### Calculated static permittivity, refractive index and band gap of crystals that contain calcium

We look at 9 crystals that contain calcium. The table gives their static permittivity, refractive index and band gap. The values were calculated in VASP 6.6.1 with PBE. The mean atomic mass is not a calculated result. It follows from the formula.

\begin{tabular}{lrrrrr}
\hline
crystal & structure & static relative permittivity & mean atomic mass (u) & long-wavelength refractive index & band gap (eV) \\
\hline
CaLu2S4 & spinel & 12.61 & 74.0 & 2.23 & 2.68 \\
CaZnCdS3 & P3m1 & 9.54 & 52.3 & 2.29 & 1.52 \\
CaZn3S4 & Amm2 & 8.99 & 45.6 & 2.28 & 1.98 \\
CaCl2 & Pnnm & 7.16 & 37.0 & 1.66 & 5.36 \\
CaZrO3 & P4mm & 33.77 & 35.9 & 2.06 & 3.51 \\
Ca3MgF8 & Immm & 6.72 & 24.7 & 1.44 & 6.63 \\
Ca3MgF8 & Pm-3m & 11.89 & 24.7 & 1.50 & 6.35 \\
CaMgF4 & I4\_1md & 7.01 & 23.4 & 1.43 & 6.56 \\
CaMg3F8 & Immm & 6.61 & 22.1 & 1.42 & 6.62 \\
\hline
\end{tabular}

The static permittivity ranges from 6.61 for CaMg3F8 to 33.77 for CaZrO3. Sort the crystals by static permittivity. The band gap then mostly falls. So a higher static permittivity tends to mean a smaller band gap. The trend fails for CaZrO3 and CaZnCdS3. Their static permittivity values are 33.77 and 9.54. Their band gap values are 3.51 eV and 1.52 eV. The band gap of CaZrO3 is larger, although its static permittivity is higher.

Measured band gaps are usually larger than those calculated with PBE.